# Table of interlayer binding energy, mean nearest-neighbour distance and density of states near the Fermi level for sheets that contain selenium

PBE+D3(BJ) calculations in VASP 6.6.1 supply the interlayer binding energy, mean nearest-neighbour distance and density of states near the Fermi level for the 8 sheets that contain selenium of this table.

| crystal | form | binding energy of the two layers (J/m²) | mean nearest-neighbour distance (Å) | DOS within 0.2 eV of the Fermi level (states/eV per atom) |
|---|---|---|---|---|
| NiPtSe2 | turned 180°, Se over Se | 0.6905 | 2.376 | 0.513 |
| TiSeS | turned 180°, S over Ti | 0.4763 | 2.452 | 0.258 |
| NbSeS | turned 180°, Se over S | 0.3867 | 2.510 | 0.901 |
| TiSe2 | parallel, Se over Se | 0.3543 | 2.544 | 0.290 |
| GaIn2Se4 | turned 180°, Se over In | 0.3042 | 2.582 | 0.443 |
| HfTeSe | turned 180°, Te over Se | 0.2920 | 2.735 | 0.211 |
| ZrTeSe | parallel, Se over Te | 0.3000 | 2.753 | 0.251 |
| SnTeSe | turned 180°, Te over Se | 0.2205 | 2.819 | 0.393 |

Where the mean nearest-neighbour distance is larger, the interlayer binding energy is usually lower. ZrTeSe runs against this: its mean nearest-neighbour distance is larger than that of HfTeSe (2.753 Å against 2.735 Å), yet its interlayer binding energy is higher (0.3000 J/m² against 0.2920 J/m²). At 0.6905 J/m², the interlayer binding energy of NiPtSe2 is the highest in the table. That of SnTeSe, at 0.2205 J/m², is the lowest.